### Data: longitudinal speed of sound and volume per atom of crystals that contain tin

The table lists longitudinal speed of sound and volume per atom for 14 crystals that contain tin, calculated with PET-OMAD-S in UPET.

| crystal | structure | longitudinal speed of sound (km/s) | volume per atom (Å³) |
|---|---|---|---|
| Cs4SnTeS3 | R3m | 2.08 | 39.9 |
| Au2SnBi | P-6m2 | 2.97 | 23.9 |
| Ge5SnPb4 | I-4 | 2.98 | 31.0 |
| LiSnSb | Cmc2_1 | 3.14 | 24.3 |
| Ge4SnPb | I-4m2 | 3.55 | 27.6 |
| Pd8Ge4SnPb3 | Cm | 3.80 | 18.0 |
| HfNi2Sn | Heusler | 4.41 | 14.9 |
| MgCuSn | half-Heusler | 4.44 | 19.4 |
| TiAl3WSn | Fdd2 | 4.98 | 19.3 |
| Mg6SiGeSn | Imm2 | 5.49 | 22.6 |
| Si8Ge3Sn | C2 | 6.13 | 21.6 |
| Si7Sn | Amm2 | 6.65 | 21.6 |
| Si6SnC3 | Cm | 7.31 | 13.7 |
| Si5SnC6 | Cm | 9.74 | 11.2 |

The table shows a tendency toward a smaller volume per atom in crystals with a higher longitudinal speed of sound. One exception: Si7Sn, with longitudinal speed of sound 6.65 km/s, has a volume per atom of 21.6 Å³, while HfNi2Sn, with longitudinal speed of sound 4.41 km/s, has 14.9 Å³. So Si7Sn has the higher longitudinal speed of sound but its volume per atom is larger. The mean longitudinal speed of sound is 7.06 km/s among the 5 crystals that contain silicon and 3.59 km/s among the others. Synthesizability is not addressed here. Some of the crystals are known only on paper.